For this report, the formation energy and minimum direct gap of 10 crystals that contain aluminium were calculated with PBE using VASP, and the results are collected in the following table.

```
crystal	structure	formation energy (eV/atom)	minimum direct gap (eV)
Al2InAs3	Imm2	-0.40	0.89
Al3GaSbAs2P	Amm2	-0.37	0.65
Al4In3As3P4	R3m	-0.38	0.77
Al2InF9	P4/mmm	-3.07	4.72
Al3InN4	Pm	-0.97	2.00
LiZnAlF6	P-31c	-3.00	5.68
Lu2ScAlO6	R3	-3.41	4.77
AlGaCdS4	P2	-0.83	2.42
AlGa2InP4	R3m	-0.40	0.90
AlCuAsBr	I2_12_12_1	-0.30	1.19
```

- There is a tendency in the table for a higher formation energy to go together with a smaller minimum direct gap, even if not every crystal fits it.
- AlCuAsBr does not follow this trend, however: its formation energy is higher than that of Al2InAs3 (-0.30 eV/atom against -0.40 eV/atom), yet its minimum direct gap, 1.19 eV, is larger than the 0.89 eV of Al2InAs3.
- At -0.30 eV/atom, the formation energy of AlCuAsBr is the highest in the table, whereas Lu2ScAlO6 has the lowest formation energy, with -3.41 eV/atom.